The following table holds the longitudinal speed of sound, Poisson's ratio, volume per atom and Debye temperature of 11 crystals of three elements. Each value was obtained from a PBEsol calculation in the unnamed code.

| crystal | structure | longitudinal speed of sound (km/s) | Poisson's ratio | volume per atom (Å³) | elastic Debye temperature (K) |
|---|---|---|---|---|---|
| Pb2TeO5 | C2/m | 2.700 | 0.3376 | 17.293 | 173 |
| Li9Sb2As | Immm | 4.763 | 0.1698 | 16.102 | 390 |
| ThPt2Si2 | Fmmm | 4.427 | 0.3566 | 17.589 | 269 |
| VSiC2 | R3m | 9.249 | 0.3061 | 10.807 | 736 |
| Ta5NbN6 | P-62m | 6.784 | 0.2410 | 10.439 | 599 |
| TiSiO4 | F-43m | 8.952 | 0.3963 | 20.540 | 456 |
| NbMoN2 | P-31m | 8.320 | 0.2708 | 10.191 | 713 |
| LiTaO3 | cubic perovskite | 7.396 | 0.2783 | 12.123 | 592 |
| Li9SbAs2 | Immm | 5.073 | 0.1749 | 15.067 | 423 |
| In2SbAs | Pmm2 | 3.729 | 0.2954 | 31.295 | 212 |
| Al4CuW | I4/mmm | 6.164 | 0.2386 | 17.475 | 459 |

Among these crystals, In2SbAs reaches the largest volume per atom. The crystal with the smallest volume per atom is NbMoN2. As a rule, a higher Debye temperature goes with a smaller volume per atom, though the rule need not hold for every pair. The tendency does not hold for TiSiO4 and Pb2TeO5. Although the Debye temperature is higher for TiSiO4, at 456 K compared with 173 K, its volume per atom of 20.540 Å³ is larger than the 17.293 Å³ of Pb2TeO5. For the 3 crystals that contain arsenic, the mean volume per atom is 20.821 Å³. It is 14.557 Å³ for all other crystals.